## Crystals of space group P1 that contain tellurium: lattice parameter b and mean nearest-neighbour distance

We calculated lattice parameter b and mean nearest-neighbour distance for 14 crystals of space group P1 that contain tellurium. The method was PET-OMAD-S. The program was UPET 0.3.1. The results are listed below. The mean atomic mass is not a result of the calculations. It follows from the formula.

| crystal | b (Å) | mean atomic mass (u) | mean nearest-neighbour distance (Å) |
|---|---|---|---|
| LiZnPTeSe3 | 6.382 | 66.83 | 2.3333 |
| Te2Se7 | 6.679 | 89.78 | 2.5102 |
| Te5Se | 7.035 | 119.50 | 2.8526 |
| Al2CdTe2Se2 | 7.173 | 82.79 | 2.5005 |
| GeSnBi2Te5 | 7.515 | 138.59 | 2.9418 |
| CdCu2SnTe4 | 7.568 | 108.58 | 2.6073 |
| Ge2SnPbBi4Te10 | 7.577 | 143.50 | 2.9512 |
| MgZnCdHg3Te6 | 7.838 | 130.79 | 2.7317 |
| Mg4Te2SeS | 8.222 | 57.93 | 2.5698 |
| Zn4Cd6Te3SeS6 | 8.278 | 79.51 | 2.4555 |
| Mg2ZnCdTe4 | 8.635 | 92.10 | 2.7132 |
| ZnCd3HgTe5 | 9.051 | 124.12 | 2.7408 |
| Zn2Cd3Hg5Te10 | 9.067 | 137.35 | 2.7422 |
| Zn2CdHg7Te10 | 9.080 | 146.17 | 2.7440 |

The mean nearest-neighbour distance ranges from 2.3333 Å for LiZnPTeSe3 to 2.9512 Å for Ge2SnPbBi4Te10. Where the mean nearest-neighbour distance is larger, the mean atomic mass is usually higher too. Compare Te5Se with MgZnCdHg3Te6. The mean nearest-neighbour distance of Te5Se, 2.8526 Å, is larger than the 2.7317 Å of MgZnCdHg3Te6. The mean atomic mass of Te5Se, 119.50 u, is lower than the 130.79 u of MgZnCdHg3Te6. This goes against the tendency. MgZnCdHg3Te6 and Mg2ZnCdTe4 are close in mean nearest-neighbour distance (2.7317 Å and 2.7132 Å). They are far apart in mean atomic mass (130.79 u and 92.10 u).